Crystals of two elements: density, Poisson's ratio and maximum zone-centre phonon frequency without LO shift

Below are the density, Poisson's ratio and maximum zone-centre phonon frequency without LO shift of 11 crystals of two elements, each obtained from a SevenNet-l3i5 calculation in SevenNet.

```
crystal,structure,density (g/cm³),Poisson's ratio,"max. phonon at Γ, no LO shift (cm⁻¹)"
BAs,zinc blende,5.08,0.30,534
Gd2O3,P-4m2,7.24,0.33,528
CoCu,R-3m,8.87,0.34,295
Co2Cu,I4/mmm,8.81,0.34,285
CoCu,Cm,8.88,0.36,284
Co5Ni,P2/m,9.01,0.27,276
Ga2Ir,P4/mmm,10.41,0.41,269
NiRu5,P-3m1,11.36,0.36,251
TiMo,Cmmm,7.42,0.42,225
MgAg,CsCl type,5.91,0.40,181
ZrHf,WC type,9.73,0.39,102
```

- For TiMo the Poisson's ratio is 0.42, the highest Poisson's ratio listed. For Co5Ni it is 0.27, the lowest Poisson's ratio listed.
- In most cases, the maximum zone-centre phonon frequency without LO shift is lower where the Poisson's ratio is higher.
- CoCu (R-3m) has a higher Poisson's ratio than Co5Ni (0.34 against 0.27). Its maximum zone-centre phonon frequency without LO shift is nevertheless higher: 295 cm⁻¹ against 276 cm⁻¹.
- Ga2Ir and ZrHf also go against the tendency. The Poisson's ratio of Ga2Ir is higher (0.41 vs. 0.39), but its maximum zone-centre phonon frequency without LO shift (269 cm⁻¹) is higher than that of ZrHf (102 cm⁻¹).
- Averaged over the 4 crystals that contain cobalt, the Poisson's ratio is 0.33. Averaged over the others, it is 0.37.